# Maximum atomic spin moment, degree of spin polarisation near the Fermi level and density of states near the Fermi level in crystals of space group P4mm

Listed below are 7 crystals of space group P4mm with their maximum atomic spin moment, degree of spin polarisation near the Fermi level and density of states near the Fermi level, as computed with WC in SIESTA 5.4.2. Structural relaxation preceded these calculations and was performed with r2SCAN. The mean atomic mass given in the table derives from the formula alone.

| crystal | mean atomic mass (u) | max. spin moment of an atom (μB) | degree of spin polarisation (%) | DOS within 0.2 eV of the Fermi level (states/eV per atom) |
|---|---|---|---|---|
| TiFeNiPt | 89.4 | 2.739 | 65.43 | 0.85 |
| Ti2Nb2Cu5Ag | 70.7 | 0.289 | 0.48 | 0.74 |
| Ti2Cu5AgMo2 | 71.3 | 0.283 | 0.67 | 0.53 |
| FeCoNiPt | 92.1 | 3.010 | 69.86 | 1.01 |
| Ti2Ta2Cu5Ag | 88.3 | 0.293 | 0.61 | 0.70 |
| Ti2Cu5AgW2 | 88.9 | 0.278 | 0.99 | 0.53 |
| MnFeNiPt | 91.1 | 3.793 | 74.17 | 1.27 |

The largest and smallest values of the maximum atomic spin moment are those of MnFeNiPt (3.793 μB) and Ti2Cu5AgW2 (0.278 μB). In general, the density of states near the Fermi level is higher where the maximum atomic spin moment is larger.

Although Ti2Ta2Cu5Ag has a larger maximum atomic spin moment than Ti2Nb2Cu5Ag (0.293 μB and 0.289 μB), its density of states near the Fermi level of 0.70 states/eV per atom is lower than the 0.74 states/eV per atom of Ti2Nb2Cu5Ag. For the 3 crystals that contain iron, the maximum atomic spin moment averages 3.181 μB. The remaining crystals average 0.286 μB.